For 18 crystals of space group I-42d, the heat capacity at 300 K, longitudinal speed of sound and shear modulus were calculated with PET-OMAD-S in UPET 0.3.1 and are given in the table.

| crystal | isobaric heat capacity at 300 K (J/(K·mol of atoms)) | longitudinal speed of sound (km/s) | shear modulus (GPa) |
|---|---|---|---|
| CdSnAs2 | 23.90 | 3.918 | 24.58 |
| GaCuSe2 | 23.81 | 4.289 | 27.46 |
| ZnSnAs2 | 23.73 | 4.186 | 29.08 |
| AlCuTe2 | 23.57 | 3.989 | 21.28 |
| GaAlSb2 | 23.37 | 4.183 | 28.10 |
| AlAgSe2 | 23.29 | 3.922 | 13.85 |
| In2AsP | 23.25 | 4.328 | 28.64 |
| MgGeAs2 | 23.16 | 4.593 | 24.57 |
| GaAlAs2 | 22.81 | 5.052 | 36.82 |
| Ga2AsP | 22.68 | 5.144 | 41.45 |
| AlAgS2 | 22.03 | 4.907 | 18.58 |
| MgGeP2 | 21.88 | 5.970 | 29.96 |
| Al2AsP | 21.48 | 6.449 | 38.89 |
| GaAlP2 | 21.37 | 6.543 | 43.76 |
| Be2TeSe | 20.35 | 5.104 | 43.33 |
| CuBS2 | 19.61 | 7.022 | 63.28 |
| CuPN2 | 16.54 | 8.033 | 96.97 |
| LiPN2 | 14.70 | 9.517 | 98.83 |

LiPN2 has the highest longitudinal speed of sound in the set, 9.517 km/s, while CdSnAs2 has the lowest longitudinal speed of sound, 3.918 km/s. In general, the longitudinal speed of sound is lower where the heat capacity at 300 K is higher. Compared with AlAgSe2, GaCuSe2 goes against the tendency. Its heat capacity at 300 K is higher (23.81 J/(K·mol of atoms) against 23.29 J/(K·mol of atoms)), but its longitudinal speed of sound is higher (4.289 km/s against 3.922 km/s). The series GaAlP2 6.543 km/s, GaAlAs2 5.052 km/s, GaAlSb2 4.183 km/s shows a longitudinal speed of sound that falls with every step down the group.